Crystals of space group P4mm that contain germanium: Young's modulus, formation energy and lattice parameter a

We run SevenNet-l3i5 calculations in SevenNet on 9 crystals of space group P4mm that contain germanium and collect their Young's modulus, formation energy and lattice parameter a in the table below.

| crystal | Young's modulus (GPa) | formation energy (eV/atom) | a (Å) |
|---|---|---|---|
| Mg2ZnGeO4 | 51 | -1.824 | 3.0059 |
| VWSi3Ge | 232 | -0.282 | 3.2205 |
| RuWSi3Ge | 195 | -0.266 | 3.2271 |
| TaWSi3Ge | 224 | -0.284 | 3.2731 |
| WMoSi2Ge2 | 242 | -0.225 | 3.2922 |
| Hf2V2SiGe | 114 | -0.689 | 3.6924 |
| Zr2V2SiGe | 124 | -0.726 | 3.7273 |
| CeYCu4Si2Ge2 | 122 | -0.551 | 4.0617 |
| Ti2Ga2GeSn | 77 | -0.396 | 4.1214 |

WMoSi2Ge2 has the highest Young's modulus in the table, 242 GPa, and Mg2ZnGeO4 has the lowest, 51 GPa. The table shows a clear tendency. Crystals whose Young's modulus is higher mostly have a formation energy that is higher too. Take Zr2V2SiGe and Ti2Ga2GeSn. The Young's modulus of Zr2V2SiGe is higher, 124 GPa against 77 GPa, but its formation energy, -0.726 eV/atom, is lower than that of Ti2Ga2GeSn, -0.396 eV/atom. If we split the table, the 4 crystals that contain tungsten average 223 GPa in Young's modulus, while the rest average 98 GPa.

Whether all of these crystals can be made is something these calculations do not show. A few exist only on paper.